On the formation energy, degree of spin polarisation near the Fermi level and mean nearest-neighbour distance of crystals that contain nickel

Below are formation energy, degree of spin polarisation near the Fermi level and mean nearest-neighbour distance of 10 crystals that contain nickel, all computed with LDA using SIESTA.

```
crystal,structure,formation energy (eV/atom),degree of spin polarisation (%),mean nearest-neighbour distance (Å)
CoNiCuIr,P3m1,0.11,27.18,2.44
Ni2CuAg,F-43m,0.26,26.36,2.48
CoNi2Pd,P2/m,0.10,76.93,2.50
FeNi2Pd,R3m,0.09,62.57,2.46
FeNiPt2,P2/m,-0.08,59.20,2.60
CoNiPd2,P3m1,0.09,68.77,2.47
CoNiRu2,P3m1,0.13,12.08,2.46
FeNi3,Cu3Au type,-0.07,58.74,2.44
CoNiCu2,P3m1,0.05,58.15,2.42
Fe2NiIr,P2/m,0.02,10.31,2.50
```

Here the formation energy and the degree of spin polarisation near the Fermi level are not clearly related. The highest formation energy belongs to Ni2CuAg (0.26 eV/atom), the lowest to FeNiPt2 (−0.08 eV/atom).